**Crystals of space group P4_2/mmc that contain tin: shear modulus and lattice parameter c**

This table reports calculated shear modulus and lattice parameter c for 6 crystals of space group P4_2/mmc that contain tin. The calculations were made with MACE-MPA-0 in MACE.

| crystal | shear modulus (GPa) | c (Å) |
|---|---|---|
| BaSrZrSnO6 | 83.71 | 8.42 |
| MnPtSn | 32.27 | 6.64 |
| SrTiSnPbO6 | 86.94 | 8.10 |
| BaSrHfSnO6 | 89.87 | 8.35 |
| LiAg2Sn | 13.95 | 6.43 |
| Ni2AuSn | 32.04 | 6.18 |

The lattice parameter c ranges from 6.18 Å for Ni2AuSn to 8.42 Å for BaSrZrSnO6. A higher shear modulus usually goes together with a larger lattice parameter c in this table. Compared with BaSrZrSnO6, SrTiSnPbO6 has a higher shear modulus, 86.94 GPa against 83.71 GPa. Its lattice parameter c, however, is smaller: 8.10 Å for SrTiSnPbO6 and 8.42 Å for BaSrZrSnO6. Taking the 3 crystals that contain oxygen as a group, I obtain a mean lattice parameter c of 8.29 Å, against 6.42 Å for all other entries.